For 9 crystals of two elements we calculated the maximum atomic spin moments with r2SCAN+rVV10 in the unnamed code, and the table collects the results. We took the structures as relaxed with rVV10 and did not relax them again. The column with the mean atomic mass needs no calculation at all. You can read it off the formula.

| crystal | structure | mean atomic mass (u) | max. spin moment of an atom (μB) |
|---|---|---|---|
| VS2 | CdI2 type | 38.4 | 1.043 |
| TiCl2 | CdI2 type | 39.6 | 1.413 |
| FeCl3 | R-3 | 40.5 | 3.992 |
| VCl3 | R-3 | 39.3 | 1.753 |
| VCl2 | CdI2 type | 40.6 | 2.510 |
| CoCl2 | CdI2 type | 43.3 | 2.617 |
| NiI2 | C2/m | 104.2 | 1.440 |
| MnCl3 | R3 | 40.3 | 4.345 |
| MoCl3 | C2/m | 50.6 | 1.524 |

The mean atomic mass and the maximum atomic spin moment seem unrelated for these crystals, at least in any way the table makes clear.